### Point defects in crystals that contain magnesium: calculated outward shift of the neighbours, maximum shift of a host atom, defect formation energy and density of states near the Fermi level

The following table summarises the outward shift of the neighbours, maximum shift of a host atom, defect formation energy and density of states near the Fermi level obtained so far for 16 point defects in crystals that contain magnesium. Every value comes from a calculation with PBEsol, run in VASP.

```
crystal   crystal structure                                                       defect  mean outward shift of neighbours (Å)  max. shift of a host atom (Å)  defect formation energy (eV)  DOS within 0.4 eV of the Fermi level (states/eV per atom)
LiMgPtSn              F-43m                          Mg-on-Sn antisite, cell of 32 atoms                                 0.009                           0.02                          0.24                                                      0.255
MgCdAg2             Heusler                          Mg-on-Cd antisite, cell of 32 atoms                                −0.033                           0.03                         −0.25                                                      0.279
Mg2Sc              P6_3/mmc                                 Mg vacancy, cell of 23 atoms                                −0.007                           0.04                          1.23                                                      1.084
BaMg2              P6_3/mmc                   Mg vacancy (6-fold site), cell of 35 atoms                                 0.032                           0.04                          0.84                                                      0.864
MgSc2Ga2             P4/mbm                          Mg-on-Sc antisite, cell of 30 atoms                                 0.018                           0.04                          1.03                                                      0.670
MgAg                   R-3m                          Ag-on-Mg antisite, cell of 32 atoms                                −0.030                           0.07                          0.04                                                      0.320
Mg3Cu8Pd              P-4m2                  Cu vacancy (12-fold site), cell of 23 atoms                                −0.022                           0.07                          1.13                                                      0.348
Mg2GaNi3               R-3m                          Ga-on-Ni antisite, cell of 24 atoms                                 0.038                           0.09                         −0.07                                                      0.486
MgCuSi                P-62m  Cu-on-Si antisite (next to 6 Cu and 3 Mg), cell of 27 atoms                                 0.008                           0.10                          0.15                                                      0.357
LiMg2Pt             Heusler                                 Pt vacancy, cell of 31 atoms                                 0.044                           0.10                          2.74                                                      0.355
MgCu4Sn               F-43m                          Sn-on-Cu antisite, cell of 24 atoms                                 0.069                           0.16                          1.43                                                      0.234
MgIn2                  C2/m                          Mg-on-In antisite, cell of 27 atoms                                −0.016                           0.17                          0.17                                                      0.413
MgZn               P6_3/mmc                                 Zn vacancy, cell of 35 atoms                                −0.141                           0.26                          0.44                                                      0.306
Mg3Cu5                 C222                   Cu vacancy (site 2 of 4), cell of 31 atoms                                −0.005                           0.33                          0.67                                                      0.306
MgCuPI                 Pmm2                           Cu-on-P antisite, cell of 32 atoms                                −0.006                           1.39                          1.15                                                      0.377
Li2Mg3Au              P-3m1                  Mg vacancy (14-fold site), cell of 35 atoms                                −0.195                           2.19                          0.76                                                      0.373
```

Among these crystals, the Mg vacancy in Mg2Sc has the highest density of states near the Fermi level, at 1.084 states/eV per atom, while the Sn-on-Cu antisite in MgCu4Sn has the lowest, at 0.234 states/eV per atom. We see no clear relation between the defect formation energy and the density of states near the Fermi level in this table. Each defect is treated as neutral, and its energy is calculated for atoms exchanged with the pure elements.